Below are 11 crystals of space group R3. For each one, the table shows the band gap and effective electron mass that come out of our PBE calculations in GPAW. The geometry comes from another method: we relax each crystal structure with PBEsol before computing anything else.

```
crystal     band gap (eV)  electron mass (mₑ)
Sc2AlGaO6            4.84                 0.8
LiAlSn2O6            2.60                 0.3
YGa2InO6             2.56                 0.3
ScGaIn2O6            2.43                 0.3
Si5SnC6              2.36                 0.4
V2InTlO6             2.04                 3.1
MnIn2CdCl6           1.82                 1.4
MnCdCu2Cl6           1.56                 0.6
Na2NbBiO6            1.24                 0.5
MnCdAu2Cl6           1.24                 0.4
Sn3TeSe3S2           0.40                 0.3
```

Averaging the effective electron mass over the 4 crystals that contain indium gives 1.3 mₑ. Over the remaining crystals it gives 0.5 mₑ. Band gap goes up and down with no clear relation to effective electron mass in these crystals.